# Table: volume per atom and density of crystals that contain sulfur

Here are volume per atom and density for 11 crystals that contain sulfur. None of these are measured. They were calculated with Stillinger-Weber in LAMMPS 22 Jul 2025. The mean atomic mass is not a calculated result. It follows from the formula.

```
crystal             volume per atom (Å³)  density (g/cm³)  mean atomic mass (u)
Cd6Te2Se3S (P3m1)                  29.15            5.690                  99.9
Zn6TeS5 (Cm)                       21.42            4.393                  56.7
Zn3Hg2TeSe2S2 (Pm)                 24.58            6.398                  94.7
Cd2SeS (C2)                        26.23            5.316                  84.0
Hg6TeSe2S3 (Cm)                    27.38            8.011                 132.1
Cd2HgS3 (Cmc2_1)                   24.93            5.790                  86.9
Zn2Hg2SeS3 (R3m)                   23.13            6.346                  88.4
Zn8SeS7 (Pm)                       20.26            4.234                  51.7
Cd5Te2S3 (I-4m2)                   28.21            5.376                  91.3
ZnCd3SeS3 (P1)                     24.22            4.952                  72.2
Cd4SeS3 (Cm)                       25.53            5.081                  78.1
```

The density ranges from 4.234 g/cm³ for Zn8SeS7 to 8.011 g/cm³ for Hg6TeSe2S3. Crystals with a higher mean atomic mass mostly have a higher density as well. Cd6Te2Se3S and Zn2Hg2SeS3 are one exception. The mean atomic mass of Cd6Te2Se3S is higher (99.9 u against 88.4 u). But its density is lower (5.690 g/cm³ against 6.346 g/cm³). Cd6Te2Se3S is less dense than Zn2Hg2SeS3, although its atoms are heavier. The reason is volume. Each atom of Cd6Te2Se3S takes up 29.15 Å³, against 23.13 Å³ in Zn2Hg2SeS3. Density is mean atomic mass over volume per atom, so this explains the difference fully. Consider the 4 crystals that contain mercury. On average their density is 6.636 g/cm³. The remaining crystals average 5.006 g/cm³.